The table below lists the minimum optical phonon frequency, maximum atomic spin moment, elastic constant C44 and elastic constant C12 of 7 crystals of three elements, calculated with LDA in the unnamed code.

```json
[
  {"crystal": "AlCo2Mo (Heusler)", "min. optical phonon at Γ (cm⁻¹)": 165.8, "max. spin moment of an atom (μB)": 0.81, "C44 (GPa)": 121.24, "C12 (GPa)": 244},
  {"crystal": "Mn4FeCo3 (P4/mmm)", "min. optical phonon at Γ (cm⁻¹)": 124.1, "max. spin moment of an atom (μB)": 2.55, "C44 (GPa)": 160.75, "C12 (GPa)": 216},
  {"crystal": "Mn4Co3Pt (P4/mmm)", "min. optical phonon at Γ (cm⁻¹)": 87.2, "max. spin moment of an atom (μB)": 3.10, "C44 (GPa)": 136.01, "C12 (GPa)": 128},
  {"crystal": "Sc2GaCo (P4/mmm)", "min. optical phonon at Γ (cm⁻¹)": 130.9, "max. spin moment of an atom (μB)": 0.00, "C44 (GPa)": 59.70, "C12 (GPa)": 100},
  {"crystal": "Mn3Ge2Sn (P6/mmm)", "min. optical phonon at Γ (cm⁻¹)": 100.6, "max. spin moment of an atom (μB)": 1.80, "C44 (GPa)": 88.57, "C12 (GPa)": 94},
  {"crystal": "Sc2AlCo (P4/mmm)", "min. optical phonon at Γ (cm⁻¹)": 152.7, "max. spin moment of an atom (μB)": 0.00, "C44 (GPa)": 63.01, "C12 (GPa)": 93},
  {"crystal": "MnZnS2 (P4/mmm)", "min. optical phonon at Γ (cm⁻¹)": 75.7, "max. spin moment of an atom (μB)": 3.51, "C44 (GPa)": 39.85, "C12 (GPa)": 54}
]
```

Of the crystals in the table, AlCo2Mo has the highest elastic constant C12 (244 GPa) and MnZnS2 the lowest elastic constant C12 (54 GPa). Crystals with a higher elastic constant C44 tend to have a higher elastic constant C12 as well, although the trend is not perfect. The trend does not hold everywhere. Compare Mn4FeCo3 and AlCo2Mo, with an elastic constant C44 of 160.75 GPa and 121.24 GPa respectively. Although Mn4FeCo3 has the higher elastic constant C44, its elastic constant C12 of 216 GPa is lower than the 244 GPa found for AlCo2Mo.